## Mean nearest-neighbour distance, density of states near the Fermi level and formation energy for a set of crystals of space group I4/mmm

Below are 10 crystals of space group I4/mmm with their mean nearest-neighbour distance, density of states near the Fermi level and formation energy, all computed with r2SCAN using GPAW 26.7.0.

```
crystal,mean nearest-neighbour distance (Å),DOS within 0.2 eV of the Fermi level (states/eV per atom),formation energy (eV/atom)
Ca2HgH6,2.08,0.054,-0.2157
CoNi2Si6,2.31,0.138,-0.3989
LaPd2Ge2,2.69,0.506,-0.8944
BaRh2As2,2.65,0.688,-0.9208
SrGa2Pd2,2.69,0.521,-0.7580
InAu2,2.83,0.312,-0.1901
ZrZn3,2.75,0.341,-0.2459
Ni2PtSi6,2.37,0.270,-0.3402
LiCu2P2,2.38,0.187,-0.3787
BaRu2As2,2.63,0.345,-0.8108
```

On the whole, the density of states near the Fermi level is lower for crystals whose formation energy is higher. The tendency fails for InAu2 compared with CoNi2Si6. Its formation energy is higher (−0.1901 eV/atom against −0.3989 eV/atom), but its density of states near the Fermi level is higher (0.312 states/eV per atom against 0.138 states/eV per atom). The same deviation occurs for ZrZn3 and LiCu2P2. With −0.2459 eV/atom against −0.3787 eV/atom, ZrZn3 has the higher formation energy, yet its density of states near the Fermi level of 0.341 states/eV per atom is higher than the 0.187 states/eV per atom of LiCu2P2. The formation energy is highest for InAu2 (−0.1901 eV/atom) and lowest for BaRh2As2 (−0.9208 eV/atom).